### Density, lattice parameter a and density of states near the Fermi level of crystals with the rock-salt structure that contain tellurium

The table contains 6 crystals with the rock-salt structure that contain tellurium together with their density, lattice parameter a and density of states near the Fermi level, which were calculated with PBEsol in the unnamed plane-wave code.

```
crystal  density (g/cm³)   a (Å)  DOS within 0.2 eV of the Fermi level (states/eV per atom)
GaTe               6.713  5.8014                                                       0.38
HgTe              10.068  6.0048                                                       0.56
CdTe               7.386  5.9984                                                       0.43
LaTe               6.780  6.3913                                                       0.69
ThTe               9.838  6.2386                                                       0.86
InTe               6.899  6.1570                                                       0.46
```

I found that a higher density of states near the Fermi level usually went together with a larger lattice parameter a. This did not hold for HgTe and InTe. The density of states near the Fermi level of HgTe was higher, 0.56 states/eV per atom against 0.46 states/eV per atom, yet its lattice parameter a was smaller, 6.0048 Å against 6.1570 Å. At the top end, the density of states near the Fermi level of ThTe was 0.86 states/eV per atom. At the bottom end was GaTe, with a density of states near the Fermi level of 0.38 states/eV per atom.